Calculated lattice parameter c, minimum optical phonon frequency and bulk modulus for crystals of space group P6/mmm that contain hydrogen

This entry records lattice parameter c, minimum optical phonon frequency and bulk modulus for 6 crystals of space group P6/mmm that contain hydrogen. None of the values are measured: each comes from a PBEsol calculation in the unnamed plane-wave code.

```
crystal,c (Å),min. optical phonon at Γ (cm⁻¹),bulk modulus (GPa)
LaH2F,4.6139,52.6,59.4
ThV2H2,4.0319,142.3,125.8
ThCu2H2,3.8190,83.4,127.5
ThCo2H2,3.6303,130.3,161.2
ThPd2H2,3.5752,57.0,147.0
ThNi2H2,3.4872,112.6,148.7
```

Of the crystals listed, LaH2F has the largest lattice parameter c, at 4.6139 Å, whilst ThNi2H2 has the smallest, at 3.4872 Å. Taken across the table, the crystals with the larger lattice parameter c mostly show the lower bulk modulus. ThCo2H2 goes against this: its lattice parameter c is larger than that of ThPd2H2 (3.6303 Å against 3.5752 Å), yet its bulk modulus is higher (161.2 GPa against 147.0 GPa).